This table lists 15 crystals of space group Cm. For each one it gives the transverse speed of sound and maximum zone-centre phonon frequency without LO shift. All values were calculated with MACE-MPA-0 in MACE 0.3.16.

```
crystal     transverse speed of sound (km/s)  max. phonon at Γ, no LO shift (cm⁻¹)
MgInAgSe3                                1.7                                   264
AlGa3Sb2N2                               1.7                                   451
Cd4B3SbO10                               2.4                                  1292
Li2TaNbO6                                2.5                                   880
Zn5CuO6                                  2.5                                   504
Al6Sb5As                                 2.5                                   304
Zr5Se3S                                  2.5                                   254
Cd2MoSiO7                                2.5                                   879
AlGa2BAs4                                2.7                                   422
Ge4SN4O                                  3.2                                   758
Ta3Nb2P5                                 3.4                                   262
Al5NiCu4                                 3.5                                   378
Co8Si7Ge                                 3.6                                   387
TaNbAl2O8                                3.8                                   888
NbAl2SbO8                                4.0                                   910
```

The maximum zone-centre phonon frequency without LO shift doesn't tell you much about the transverse speed of sound here. They aren't related in any clear way. Which crystal has the highest maximum zone-centre phonon frequency without LO shift? That's Cd4B3SbO10, at 1292 cm⁻¹. The lowest belongs to Zr5Se3S, at 254 cm⁻¹. Compare Cd2MoSiO7 and TaNbAl2O8. The maximum zone-centre phonon frequency without LO shift is almost the same, 879 cm⁻¹ and 888 cm⁻¹. The transverse speed of sound isn't: 2.5 km/s against 3.8 km/s.